# Computed band gaps for crystals that contain aluminium

We calculated the band gaps of 12 crystals that contain aluminium with G0W0@PBE, using VASP, and collect the results here. Before these calculations, all structures had been relaxed with LDA. Note that the mean atomic mass comes from the formula alone, not from the calculations.

| crystal | mean atomic mass (u) | band gap (eV) |
|---|---|---|
| Al2AsP (R3m) | 39.96 | 2.0 |
| AlGa3P4 (P-43m) | 45.01 | 2.0 |
| AlAs (wurtzite) | 50.95 | 2.4 |
| Al4GaInN6 (P3m1) | 31.38 | 2.8 |
| Al3GaIn2N6 (P3m1) | 38.70 | 3.0 |
| Ga3AlN4 (P-43m) | 36.52 | 3.9 |
| AlInO3 (R3c) | 37.96 | 4.4 |
| LaAlO3 (cubic perovskite) | 42.78 | 4.8 |
| Al3BN4 (P3m1) | 18.47 | 6.1 |
| YAlO3 (R-3) | 32.78 | 6.7 |
| LaYAl2O6 (R32) | 37.78 | 6.8 |
| LiAlO2 (R-3m) | 16.48 | 9.7 |

Crystals with a higher mean atomic mass mostly have a smaller band gap, though the trend is not strict. The trend does not hold for LaAlO3 and Al4GaInN6. With 42.78 u against 31.38 u, LaAlO3 has the higher mean atomic mass, and still its band gap, at 4.8 eV, is larger than that of Al4GaInN6, at 2.8 eV. The 5 crystals that contain oxygen have a mean band gap of 6.5 eV, and the others one of 3.2 eV.